Debye temperature and longitudinal speed of sound of crystals that contain indium

The values in this table are Debye temperature and longitudinal speed of sound for 9 crystals that contain indium, calculated in SevenNet at the SevenNet-l3i5+D3(BJ) level.

\begin{tabular}{lrr}
\hline
crystal & elastic Debye temperature (K) & longitudinal speed of sound (km/s) \\
\hline
NbInSiGeO8 (I-4m2) & 553 & 7.49 \\
Al3InP2O10 (P1) & 617 & 6.89 \\
ScInO3 (R-3) & 498 & 6.76 \\
ScGaIn2O6 (R3) & 483 & 6.52 \\
AlInCu2O4 (Imm2) & 441 & 6.26 \\
GaInCu2O4 (P-3m1) & 384 & 5.75 \\
YGaIn4N6 (P3) & 368 & 5.57 \\
Na2InH4O4F (P4/nmm) & 300 & 4.12 \\
AlGaIn2Sb4 (Cm) & 175 & 3.45 \\
\hline
\end{tabular}

If you compare Debye temperatures and longitudinal speeds of sound, the crystals with the higher Debye temperatures mostly also have the higher longitudinal speeds of sound. Al3InP2O10 goes against this. Its Debye temperature is higher than that of NbInSiGeO8 (617 K against 553 K), yet its longitudinal speed of sound is lower (6.89 km/s against 7.49 km/s). Averaged over the 4 entries that contain gallium, the Debye temperature is 352 K, compared with 482 K for the remaining ones. It is worth remembering that a calculation of this type cannot say whether a crystal can be made. Some of the ones listed here exist only on paper.